**Calculated electron affinity, minimum direct gap and ionisation energy of films that contain magnesium**

Listed below are 14 films that contain magnesium together with their electron affinity, minimum direct gap and ionisation energy. These quantities were computed at the HSE06@PBE level, and GPAW was used for all calculations. The crystal structures had been relaxed beforehand with PBEsol.

| crystal | crystal structure | film | electron affinity (eV) | minimum direct gap (eV) | ionisation energy (eV) |
|---|---|---|---|---|---|
| MgTa2O6(100) | P4_2/mnm | 7.1 Å | 4.05 | 5.243 | 9.23 |
| MgWO4(001) | P2/c | 4.9 Å | 2.63 | 6.318 | 8.95 |
| MgZnGe3O8(100) | – | 10 Å, Zn at the surface | 3.26 | 5.013 | 8.28 |
| MgSe(110) | zinc blende | 4.2 Å | 3.09 | 4.017 | 7.10 |
| MgZn2CdO4(010) | Cm | 5.0 Å | 3.94 | 3.119 | 7.06 |
| MgBeO2(11-20) | P3m1 | 10.5 Å | 1.56 | 5.062 | 6.58 |
| MgZnSe2(11-20) | R3m | 6.1 Å | 3.24 | 3.234 | 6.47 |
| Mg3TeSeS(11-20) | P3m1 | 8.5 Å | 3.10 | 3.123 | 6.22 |
| Mg3ZnO4(010) | C2/m | 7.5 Å | 2.93 | 3.035 | 5.96 |
| MgGeAs2(010) | Pna2_1 | 8.4 Å | 3.94 | 1.916 | 5.61 |
| Mg2AsI(11-20) | R3m | 8.8 Å | 3.47 | 2.191 | 5.57 |
| Mg3ZnSn2O6(100) | – | 13 Å, Sn at the surface | 3.16 | 3.074 | 5.55 |
| CaMg2Sb2(0001) | – | 8 Å, Mg at the surface | 2.06 | 2.316 | 4.32 |
| Mg2Si(111) | – | 15 Å, Mg at the surface | 2.62 | 1.762 | 3.51 |

A tendency for the ionisation energy to be higher in crystals whose minimum direct gap is larger can be seen in the table. This tendency does not hold for MgBeO2(11-20) and MgSe(110). Although MgBeO2(11-20) has the larger minimum direct gap of the two (5.062 eV against 4.017 eV), its ionisation energy, 6.58 eV, is lower than that of MgSe(110), 7.10 eV. The minimum direct gap ranges from 1.762 eV for Mg2Si(111) to 6.318 eV for MgWO4(001). For the 7 crystals that contain oxygen, the minimum direct gap averages 4.409 eV, against 2.651 eV for all other entries.